### Crystals that contain tellurium: band gap and effective hole mass

The following 9 crystals that contain tellurium are listed with their band gap and effective hole mass, as calculated with PBEsol+D3(BJ) in the program SIESTA 5.4.2. Structural relaxation was done beforehand with r2SCAN, a different method from that of the calculations themselves. The column for mean atomic mass is derived from the formula rather than from the calculations.

```
crystal	band gap (eV)	mean atomic mass (u)	hole mass (mₑ)
KNaIn2Te4 (I422)	0.8	100.3	0.537
Zn2TeSe (I-42d)	1.3	84.3	0.236
KNa3In4Te8 (P422)	0.7	99.3	0.518
KInTe2 (I4/mcm)	1.0	102.3	0.592
Mg3ZnTe2Se2 (C2)	2.1	68.9	0.444
K3NaIn4Te8 (P422)	0.9	101.3	0.575
NaInTe2 (I4/mcm)	0.6	98.3	0.485
MgZn3Te2Se2 (C2)	1.5	79.2	0.291
MgZnTeSe (Cc)	1.8	74.1	0.356
```

The effective hole mass ranges from 0.236 mₑ for Zn2TeSe to 0.592 mₑ for KInTe2. Crystals with a larger effective hole mass tend to have a higher mean atomic mass as well. The trend does not hold everywhere. Compared with Zn2TeSe, Mg3ZnTe2Se2 has a larger effective hole mass (0.444 mₑ against 0.236 mₑ), but its mean atomic mass is lower (68.9 u against 84.3 u). Taking the 5 crystals that contain indium as a group, their mean effective hole mass is 0.541 mₑ. The remaining crystals average 0.332 mₑ. Some of the crystals considered here exist only on paper, and calculations like these do not show whether all of them can be made.